## Crystals with the rutile structure: lattice parameter a and density

SIESTA 5.4.2 calculations at the vdW-DF-cx level provide the lattice parameter a and density listed here for 9 crystals with the rutile structure.

| crystal | a (Å) | density (g/cm³) |
|---|---|---|
| GeO2 | 4.4653 | 5.929 |
| IrO2 | 4.4764 | 11.712 |
| PtO2 | 4.5176 | 11.440 |
| TiO2 | 4.6045 | 4.231 |
| SnO2 | 4.8197 | 6.573 |
| HfO2 | 4.8250 | 9.321 |
| Ti2N | 4.9230 | 4.981 |
| NbO2 | 4.9334 | 5.882 |
| WO2 | 4.9702 | 10.787 |

- Density shows no clear dependence on lattice parameter a here.
- The largest lattice parameter a in the table belongs to WO2 (4.9702 Å), the smallest to GeO2 (4.4653 Å).
- The lattice parameter a of GeO2 is 4.4653 Å, close to the 4.4764 Å of IrO2, yet the density is 5.929 g/cm³ against 11.712 g/cm³.